Films with (010) faces and their calculated band gap and ionisation energy

The table below lists the band gap and ionisation energy of 14 films with (010) faces, all calculated with LDA in CP2K.

| crystal | crystal structure | film | band gap (eV) | ionisation energy (eV) |
|---|---|---|---|---|
| Sc2Al4Ga3N9(010) | – | 14 Å, Sc at the surface | 1.5 | 3.623 |
| Sc2GeTe3Se(010) | Imm2 | 8.7 Å | 0.2 | 4.716 |
| AlIn2SbP2(010) | Imm2 | 8.6 Å | 0.6 | 4.795 |
| GaIn2As3(010) | Imm2 | 12.6 Å | 0.5 | 4.833 |
| Al4Ga3In2N9(010) | – | 14 Å, In at the surface | 0.4 | 4.928 |
| BiSbTe2S(010) | Pm | 14.7 Å | 0.4 | 4.963 |
| Ge3TeSeS(010) | Cm | 4.0 Å | 1.0 | 4.991 |
| AlIn3As4(010) | Cm | 4.2 Å | 1.6 | 5.299 |
| Al2GaAs2P(010) | Imm2 | 5.9 Å | 0.4 | 5.351 |
| ZnCdSe2(010) | Pmc2_1 | 7.2 Å | 1.6 | 5.671 |
| Al2GaN3(010) | – | 14 Å, Al at the surface | 2.4 | 5.742 |
| Ga2S3(010) | Cc | 6.3 Å | 1.8 | 6.351 |
| NaNO2(010) | Imm2 | 5.4 Å | 2.5 | 6.545 |
| TiSnO4(010) | Cmmm | 6.7 Å | 2.4 | 7.821 |

Across the table, the ionisation energy ranges from 3.623 eV for Sc2Al4Ga3N9(010) to 7.821 eV for TiSnO4(010). On the whole, crystals with a larger band gap also tend to have a higher ionisation energy, although the trend is not without exceptions. Sc2Al4Ga3N9(010) and BiSbTe2S(010) go against this tendency: with a band gap of 1.5 eV, Sc2Al4Ga3N9(010) exceeds BiSbTe2S(010) (0.4 eV) in this respect, yet its ionisation energy, 3.623 eV, is lower than that of BiSbTe2S(010), 4.963 eV.